# Calculated effective electron mass and band gap of crystals that contain zinc

For 8 crystals that contain zinc, the effective electron mass and band gap were calculated with PBE using Quantum ESPRESSO. The results are given below. The mean atomic mass in the table is taken from the chemical formula, not from the calculations.

```
crystal              mean atomic mass (u)  electron mass (mₑ)  band gap (eV)
Zn2SiO4 (I4/mmm)                    31.83               0.288           1.51
ScZn2Al2InO8 (Pm)                   33.75               0.312           2.37
Zn2Ga2O5 (P6_3/mmc)                 38.91               0.183           1.05
Mg2Zn2SeS3 (P3m1)                   44.32               0.191           1.76
MgZnSe2 (P3m1)                      61.91               0.130           1.55
Mg2Zn5CdSe8 (R3m)                   69.98               0.103           0.95
MgZn2Hg3S6 (P3m1)                   79.10               0.068           0.32
ZnCdSe2 (P-4m2)                     83.93               0.068           0.68
```

Crystals with a larger effective electron mass tend to have a larger band gap. The tendency does not hold for Zn2SiO4 and Mg2Zn2SeS3. The effective electron mass of Zn2SiO4 is larger, 0.288 mₑ against 0.191 mₑ, but its band gap, 1.51 eV, is smaller than that of Mg2Zn2SeS3, 1.76 eV. ScZn2Al2InO8 shows the largest band gap, 2.37 eV, while MgZn2Hg3S6 shows the smallest band gap, 0.32 eV. As is usual for PBE, the calculated band gaps are expected to be smaller than measured ones.